A table of change in volume per atom and distance to the site's neighbours for point defects in crystals that contain arsenic

We look at 12 point defects in crystals that contain arsenic in this table. The columns hold the change in volume per atom and distance to the site's neighbours. Every value was calculated with VASP 6.6.1 using PBEsol.

| crystal | crystal structure | defect | change in volume (%) | mean distance to neighbours (Å) |
|---|---|---|---|---|
| In2AsP | R3m | Fe-doped, cell of 28 atoms | −2.74 | 2.332 |
| InAs | zinc blende | Au-doped, cell of 32 atoms | −1.27 | 2.497 |
| CdGeAs2 | I-42d | 12.5% Ga | −0.35 | 2.513 |
| GaAl3As4 | R3m | 8.33% Si | −0.21 | 2.425 |
| Al4In2As5P | P3m1 | Si-doped, cell of 36 atoms | −0.10 | 2.651 |
| SrMn2As2 | P-3m1 | Al-doped, cell of 30 atoms | 0.90 | 2.460 |
| In5AsP2N2 | I-4m2 | 20% Sn | 1.71 | 2.519 |
| Ga3As2P | P3m1 | Se-doped, cell of 36 atoms | 1.90 | 2.563 |
| Al2Ga2Sb3As | Pm | 12.5% Pb | 1.99 | 2.884 |
| AlGa6As5P2 | R3m | 25% Se | 2.42 | 2.527 |
| K3As | P6_3/mmc | Ge-doped, cell of 24 atoms | 2.50 | 3.645 |
| In4As3P | Amm2 | 16.7% Sn | 2.80 | 2.726 |

There is a trend here. As the change in volume per atom goes up, the distance to the site's neighbours tends to go up too. Expect some exceptions. Here is a case that breaks the rule. GaAl3As4 with 8.33% Si has a change in volume per atom of −0.21 %, Au-doped InAs one of −1.27 %. So the change in volume per atom is larger for GaAl3As4 with 8.33% Si. Its distance to the site's neighbours is 2.425 Å, though, and that is smaller than 2.497 Å for Au-doped InAs. Which crystal has the largest distance to the site's neighbours? It is Ge-doped K3As, at 3.645 Å. The smallest belongs to Fe-doped In2AsP, at 2.332 Å.